# Band gap and formation energy of crystals that contain gallium: calculated values

Calculations with PBEsol in Quantum ESPRESSO 7.5 gave the band gap and formation energy of 10 crystals that contain gallium, which the table reports.

```
crystal	structure	band gap (eV)	formation energy (eV/atom)
Al6GaP7	R3m	1.38	-0.5515
Ga2CdSe4	Aem2	0.86	-0.5681
Ga2In2As3P	R3m	0.00	-0.2451
GaIn2SbAs2	Cm	0.00	-0.1596
Ga7Sb4P3	R3m	0.00	-0.1672
Ga2In4As5P	Cm	0.00	-0.2212
Ga13C2	R-3m	0.00	0.2182
Al3GaBiAs3	R3m	0.00	-0.2184
ScNbGa2Sb2	Amm2	0.00	-0.3689
Ga5InAs6	P3m1	0.00	-0.2675
```

Ordering the crystals by band gap shows that the formation energy is generally lower where the band gap is larger. The tendency does not hold for Al6GaP7 compared with Ga2CdSe4. Although the band gap of Al6GaP7 is larger, at 1.38 eV against 0.86 eV, its formation energy of -0.5515 eV/atom is higher than the -0.5681 eV/atom of Ga2CdSe4. The formation energy ranges from -0.5681 eV/atom for Ga2CdSe4 to 0.2182 eV/atom for Ga13C2.